**Crystals of space group Pm that contain tellurium: lattice parameter b, minimum optical phonon frequency and Poisson's ratio**

For 8 crystals of space group Pm that contain tellurium, lattice parameter b, minimum optical phonon frequency and Poisson's ratio were calculated with PET-MAD-S 1.6+D3(BJ) using UPET. The results are given below.

```
crystal      b (Å)  min. optical phonon at Γ (cm⁻¹)  Poisson's ratio
Mo4TeSeS6    3.220                             29.1           0.2173
ZrHf3Te3Se5  3.817                             19.3           0.2203
Ga2In2TeSe3  3.949                             43.5           0.2498
GaIn3TeSe3   4.030                             38.6           0.2659
ScSb3Te4Se2  4.121                             39.8           0.2318
Bi3SbTe3Se3  4.245                             37.2           0.2720
GaIn3Te4     4.248                             35.3           0.2619
BiSb3Te6     4.283                             40.5           0.2543
```

- Poisson's ratio and lattice parameter b tend to move together here. Crystals with a higher Poisson's ratio mostly show a larger lattice parameter b.
- Compared with BiSb3Te6, GaIn3TeSe3 has a higher Poisson's ratio (0.2659 against 0.2543) but a smaller lattice parameter b (4.030 Å against 4.283 Å), contrary to the tendency.
- Of the crystals listed, 3 contain antimony. Their mean lattice parameter b is 4.216 Å, against 3.853 Å for the others.